# A table of computed ionisation energy, electron affinity and minimum direct gap for films that contain silicon

Using r2SCAN+rVV10 in VASP 6.6.1, we computed the ionisation energy, electron affinity and minimum direct gap of 13 films that contain silicon. The table summarizes these results. All structures had been relaxed with PBEsol before these calculations.

```
crystal          crystal structure                     film  ionisation energy (eV)  electron affinity (eV)  minimum direct gap (eV)
HfSiO4(110)               I4_1/amd                   11.6 Å                   8.291                    3.17                      5.1
SiO2(0001)                       –   13 Å, O at the surface                   8.731                    4.39                      4.4
SiGeO4(010)                   Cmmm                   12.3 Å                   8.156                    5.27                      2.9
Si7Se2O12(0001)                  –  13 Å, Se at the surface                   6.782                    3.89                      2.9
SnSiO4(100)                P-42_1m                    6.7 Å                   8.105                    5.67                      2.4
SiSn(100)                     Ama2          6.3 Å, H-capped                   4.927                    3.38                      1.5
SiGe(110)              zinc blende          7.8 Å, H-capped                   4.718                    3.27                      1.4
Si2GeSn(11-20)                 R3m          8.2 Å, H-capped                   4.721                    3.32                      1.4
Si6SnC(11-20)                  R3m                    3.7 Å                   4.823                    4.61                      0.6
SiC(10-10)               NiAs type                    5.0 Å                   5.994                    5.74                      0.6
CaMgSi(010)                      –   9 Å, Mg at the surface                   3.433                    2.98                      0.6
Sr2Ca2SiGe(100)             Pmn2_1                    9.8 Å                   3.004                    2.60                      0.4
MoSi3C4(11-20)                P3m1                    6.2 Å                   5.060                    4.88                      0.2
```

At 5.1 eV, HfSiO4(110) shows the largest minimum direct gap of the set. MoSi3C4(11-20) shows the smallest, with 0.2 eV. Crystals with a higher ionisation energy tend to have a larger minimum direct gap. The trend is not strict. MoSi3C4(11-20) and SiGe(110) form an exception. MoSi3C4(11-20) leads in ionisation energy, with 5.060 eV against 4.718 eV. Its minimum direct gap is smaller nonetheless, with 0.2 eV against 1.4 eV. The trend likewise fails for SiC(10-10) and Si2GeSn(11-20). With 5.994 eV against 4.721 eV, SiC(10-10) has the higher ionisation energy. The minimum direct gap of SiC(10-10) (0.6 eV) is still smaller than that of Si2GeSn(11-20) (1.4 eV).